I have now computed volume per atom, bulk modulus, Poisson's ratio and minimum optical phonon frequency for 9 crystals of space group Imm2 with Stillinger-Weber, running LAMMPS 22 Jul 2025, and the results are collected in the following table.

| crystal | volume per atom (Å³) | bulk modulus (GPa) | Poisson's ratio | min. optical phonon at Γ (cm⁻¹) |
|---|---|---|---|---|
| Zn3Te2Se | 26.44 | 69.1 | 0.320 | 76.57 |
| ZnCd4Se2S3 | 24.81 | 61.7 | 0.265 | 67.64 |
| Hg3SeS2 | 26.08 | 62.3 | 0.341 | 59.60 |
| CdHg2Se3 | 27.99 | 52.2 | 0.312 | 58.39 |
| ZnCd4Te3Se2 | 30.24 | 48.3 | 0.293 | 42.13 |
| Zn4HgTe5 | 29.38 | 50.4 | 0.333 | 40.29 |
| ZnCd2Hg2Se5 | 26.80 | 55.0 | 0.304 | 40.04 |
| ZnCd2Hg2Te5 | 32.66 | 44.4 | 0.327 | 32.05 |
| Zn5Hg2Te6Se | 28.91 | 53.0 | 0.334 | 29.84 |

On the whole, a lower bulk modulus is mostly found in the crystals whose volume per atom is larger. The trend fails for Zn3Te2Se and ZnCd4Se2S3. Zn3Te2Se leads in volume per atom, 26.44 Å³ to 24.81 Å³, and yet its bulk modulus of 69.1 GPa is higher than the 61.7 GPa of ZnCd4Se2S3. The 6 crystals that contain mercury have a mean bulk modulus of 52.9 GPa, while the others average 59.7 GPa. I find the highest bulk modulus for Zn3Te2Se, at 69.1 GPa, and the lowest bulk modulus for ZnCd2Hg2Te5, at 44.4 GPa.